The calculations used r2SCAN+D3(BJ) in VASP and cover 9 arsenic-doped crystals. For each, the table gives the maximum gap near the Fermi level and distance to the site's neighbours.

```
crystal      crystal structure                      defect  max. gap near the Fermi level (eV)  mean distance to neighbours (Å)
Sn4Se5S3                    Pm  As-doped, cell of 24 atoms                                0.42                           2.7058
ZrS2                 CdI2 type  As-doped, cell of 27 atoms                                0.56                           2.6881
Hf2Se3S                   P3m1  As-doped, cell of 24 atoms                                0.49                           2.6390
InSe                       R3m  As-doped, cell of 28 atoms                                0.54                           2.5950
W2SeS3                      Cm  As-doped, cell of 36 atoms                                0.98                           2.5278
WMoSe4                   P-6m2  As-doped, cell of 24 atoms                                0.62                           2.5175
MoSe2                 P6_3/mmc  As-doped, cell of 24 atoms                                0.61                           2.5133
Ga3InTe2Se2               P3m1  As-doped, cell of 32 atoms                                0.57                           2.4572
GaS                   P6_3/mmc  As-doped, cell of 32 atoms                                1.35                           2.3641
```

In most cases, the crystals with the larger distance to the site's neighbours have the smaller maximum gap near the Fermi level. The tendency does not hold for As-doped W2SeS3 and As-doped Ga3InTe2Se2. Although As-doped W2SeS3 has a larger distance to the site's neighbours, 2.5278 Å compared with 2.4572 Å, its maximum gap near the Fermi level of 0.98 eV is larger than the 0.57 eV of As-doped Ga3InTe2Se2. The largest distance to the site's neighbours in the table belongs to As-doped Sn4Se5S3, at 2.7058 Å, and the smallest distance to the site's neighbours to As-doped GaS, at 2.3641 Å.